The table lists formation energy and shear modulus for 9 crystals that contain sulfur. All values were calculated with PET-OMAD-S in UPET 0.3.1.

| crystal | structure | formation energy (eV/atom) | shear modulus (GPa) |
|---|---|---|---|
| NaAg2SbS4 | I-42m | −0.3302 | 8 |
| Cd4Se3S | P-43m | −0.5785 | 15 |
| AlAgSeS | P-4 | −0.6594 | 18 |
| KLuS2 | R-3m | −1.7510 | 19 |
| Cd3Pb9Te6SeS5 | Cm | −0.4243 | 20 |
| ZnCuAgGeS4 | I-4 | −0.4255 | 26 |
| BeCdSeS | Pmm2 | −0.7003 | 29 |
| In2CS | R3m | 0.2572 | 31 |
| BeHgS2 | P-4m2 | −0.5794 | 32 |

In this table, shear modulus and formation energy show no clear relation. The shear modulus ranges from 8 GPa for NaAg2SbS4 to 32 GPa for BeHgS2.